Calculated Fermi velocity and density for crystals of space group I4/mmm

For 10 crystals of space group I4/mmm, the Fermi velocity and density were computed at the PW91 level with VASP 6.6.1. The table gives the results.

| crystal | mean Fermi velocity (×10⁵ m/s) | density (g/cm³) |
|---|---|---|
| Ru2W | 2.485 | 13.961 |
| Ga3W | 3.434 | 10.450 |
| MoGe2 | 3.808 | 8.597 |
| Ta2W | 5.174 | 17.224 |
| LaB2 | 5.225 | 4.682 |
| NbSi2 | 6.569 | 5.504 |
| WMo2 | 6.945 | 13.002 |
| LaC2 | 6.999 | 5.280 |
| YC2 | 9.125 | 4.478 |
| SiGe2 | 10.938 | 5.051 |

The density is highest for Ta2W at 17.224 g/cm³ and lowest for YC2 at 4.478 g/cm³. The Fermi velocity and the density tend to move in opposite directions. Where the Fermi velocity is higher, the density is mostly lower. An exception appears between Ta2W (Fermi velocity 5.174 ×10⁵ m/s, density 17.224 g/cm³) and Ga3W (Fermi velocity 3.434 ×10⁵ m/s, density 10.450 g/cm³). The Fermi velocity is higher for Ta2W, but its density is higher. Among the 4 crystals that contain tungsten, the density averages 13.659 g/cm³. Outside this group the average is 5.599 g/cm³. For WMo2 the Fermi velocity is 6.945 ×10⁵ m/s and the density 13.002 g/cm³. For LaC2 the values are 6.999 ×10⁵ m/s and 5.280 g/cm³, close in the first and clearly different in the second.